# Calculated volume per atom and formation energy of crystals of space group P3m1 that contain lead

The table lists the volume per atom and formation energy of 10 crystals of space group P3m1 that contain lead, calculated with PET-OMat-S in UPET 0.3.1. The mean atomic mass was obtained from the formula of each crystal, not calculated.

| crystal | volume per atom (Å³) | mean atomic mass (u) | formation energy (eV/atom) |
|---|---|---|---|
| Ni2CuPb | 14.22 | 97.03 | 0.20 |
| Si3Ge2PbC2 | 18.07 | 57.59 | 0.60 |
| ZrPbSbN | 24.42 | 108.55 | −0.51 |
| ZnBePbSe3 | 25.50 | 86.42 | −0.52 |
| MgPbS2 | 28.89 | 73.91 | −0.85 |
| Ge5Sn2Pb | 29.31 | 100.97 | 0.10 |
| Cd4Pb2Se3S3 | 31.10 | 99.76 | −0.53 |
| HgPbTeS | 35.85 | 141.86 | −0.15 |
| HgPbTeSe | 39.27 | 153.59 | −0.26 |
| Cd2PbTe3 | 40.13 | 135.80 | −0.37 |

Of all entries, Cd2PbTe3 has the largest volume per atom, at 40.13 Å³, and Ni2CuPb the smallest volume per atom, at 14.22 Å³. Crystals with a higher mean atomic mass tend to have a larger volume per atom as well.

Compared with MgPbS2, Ni2CuPb has a higher mean atomic mass (97.03 u versus 73.91 u) and yet a smaller volume per atom (14.22 Å³ versus 28.89 Å³). The mean volume per atom is 38.42 Å³ among the 3 crystals that contain tellurium and 24.50 Å³ among the rest.